**Crystals that contain germanium: shear modulus and bulk modulus**

For 10 crystals that contain germanium, the shear modulus and bulk modulus were computed at the SevenNet-0 level in SevenNet and are listed here.

```json
[
  {"crystal": "HfGeO4 (P-42_1m)", "shear modulus (GPa)": 100.2, "bulk modulus (GPa)": 197.5},
  {"crystal": "Ti2Co2SiGe (Pmn2_1)", "shear modulus (GPa)": 42.9, "bulk modulus (GPa)": 174.8},
  {"crystal": "Ni6Pt2Si7Ge (Pm)", "shear modulus (GPa)": 37.1, "bulk modulus (GPa)": 151.7},
  {"crystal": "CoSiGe (P4/nmm)", "shear modulus (GPa)": 20.9, "bulk modulus (GPa)": 132.5},
  {"crystal": "ZnIn6GeN8 (P3m1)", "shear modulus (GPa)": 50.6, "bulk modulus (GPa)": 119.5},
  {"crystal": "La2NbCrGe6 (P-3m1)", "shear modulus (GPa)": 34.3, "bulk modulus (GPa)": 91.7},
  {"crystal": "Na2ZnGeO4 (C222_1)", "shear modulus (GPa)": 22.7, "bulk modulus (GPa)": 64.2},
  {"crystal": "Si10GeSn4C (Cm)", "shear modulus (GPa)": 23.1, "bulk modulus (GPa)": 63.4},
  {"crystal": "MgGeAsP (I2_12_12_1)", "shear modulus (GPa)": 18.7, "bulk modulus (GPa)": 56.4},
  {"crystal": "Ge5SnPb4 (I-4m2)", "shear modulus (GPa)": 9.0, "bulk modulus (GPa)": 42.1}
]
```

HfGeO4 came out with the highest bulk modulus, 197.5 GPa, while Ge5SnPb4 had the lowest bulk modulus, 42.1 GPa. Crystals with a higher bulk modulus mostly had a higher shear modulus as well, though not in every case. Ni6Pt2Si7Ge and ZnIn6GeN8 went against the tendency. The bulk modulus was higher for Ni6Pt2Si7Ge (151.7 GPa) than for ZnIn6GeN8 (119.5 GPa), while the shear modulus of Ni6Pt2Si7Ge (37.1 GPa) was lower than that of ZnIn6GeN8 (50.6 GPa).